### Distance to the site's neighbours and change in volume per atom of point defects in crystals that contain chlorine

The table below lists distance to the site's neighbours and change in volume per atom for 15 point defects in crystals that contain chlorine. These are calculated values, obtained with PBEsol using the unnamed code.

| crystal | crystal structure | defect | mean distance to neighbours (Å) | change in volume (%) |
|---|---|---|---|---|
| Sr3Fe2Cl2O5 | I4/mmm | 25% Te | 3.169 | 5.8 |
| La5Pb3Cl | P6_3/mcm | Si-doped, cell of 36 atoms | 3.540 | -1.2 |
| InAgAsCl | P3m1 | 25% Zn | 2.398 | -4.5 |
| Sr2CrClO4 | Pbcm | Te-doped, cell of 32 atoms | 3.522 | 1.0 |
| K3I2Cl | P-3m1 | Te-doped, cell of 24 atoms | 3.492 | -0.1 |
| Cs5RbCl6 | P-3m1 | O-doped, cell of 36 atoms | 3.201 | -1.8 |
| Ac2BrClO2 | P4mm | Se-doped, cell of 24 atoms | 3.612 | 1.0 |
| Li4FeCuCl8 | C2/m | Zn-doped, cell of 28 atoms | 2.448 | 0.6 |
| MnH4Cl2O2 | C2/m | Al-doped, cell of 36 atoms | 1.886 | -4.2 |
| K4PCl | R-3m | S-doped, cell of 24 atoms | 3.221 | 0.0 |
| SrCl2 | fluorite | Lu-doped, cell of 48 atoms | 2.826 | -1.3 |
| Sc7Cl10 | C2/m | P-doped, cell of 34 atoms | 2.449 | 2.4 |
| LiCl | rock salt | Mg-doped, cell of 54 atoms | 2.713 | 2.5 |
| K2PtCl4 | P4/mmm | Br-doped, cell of 28 atoms | 2.421 | 1.0 |
| ScCu2N2Cl | P-6m2 | Sr-doped, cell of 24 atoms | 2.437 | 3.8 |

Looking at the distance to the site's neighbours, the range runs from 1.886 Å for Al-doped MnH4Cl2O2 up to 3.612 Å for Se-doped Ac2BrClO2. In this table there is no clear relation between the change in volume per atom and the distance to the site's neighbours.